Calculated phonon-limited resistivity at 300 K and product of resistivity and mean free path of crystals of space group P3m1

This table holds the phonon-limited resistivity at 300 K and product of resistivity and mean free path that I calculated for 10 crystals of space group P3m1. The calculations were done with r2SCAN in the unnamed code.

```
crystal    resistivity from phonons at 300 K (μΩ cm)  resistivity × mean free path (×10⁻¹⁶ Ω m²)
HfNbN                                           33.5                                        29.9
TiVCN                                           28.8                                        21.1
WMoSiGe                                         18.2                                        18.8
NiTeSe                                          23.9                                        16.9
NbVN2                                           86.8                                        16.7
TaNb2CN2                                        22.7                                        14.9
Al3NiIrRu                                        8.7                                        14.4
TaWC                                            12.0                                        11.1
In2Ni2Au                                        10.4                                        10.3
Al2Cu3Ag                                         6.5                                         9.5
```

The largest value of product of resistivity and mean free path in this set, 29.9 ×10⁻¹⁶ Ω m², is that of HfNbN. The smallest, 9.5 ×10⁻¹⁶ Ω m², is that of Al2Cu3Ag. Sorting by phonon-limited resistivity at 300 K shows a tendency: the crystals with a higher phonon-limited resistivity at 300 K mostly have a larger product of resistivity and mean free path. This does not hold for NbVN2 and TiVCN. Although NbVN2 has the higher phonon-limited resistivity at 300 K (86.8 μΩ cm against 28.8 μΩ cm), its product of resistivity and mean free path of 16.7 ×10⁻¹⁶ Ω m² is smaller than that of TiVCN, 21.1 ×10⁻¹⁶ Ω m². The 4 crystals that contain nitrogen have a mean product of resistivity and mean free path of 20.6 ×10⁻¹⁶ Ω m². The others have a mean of 13.5 ×10⁻¹⁶ Ω m².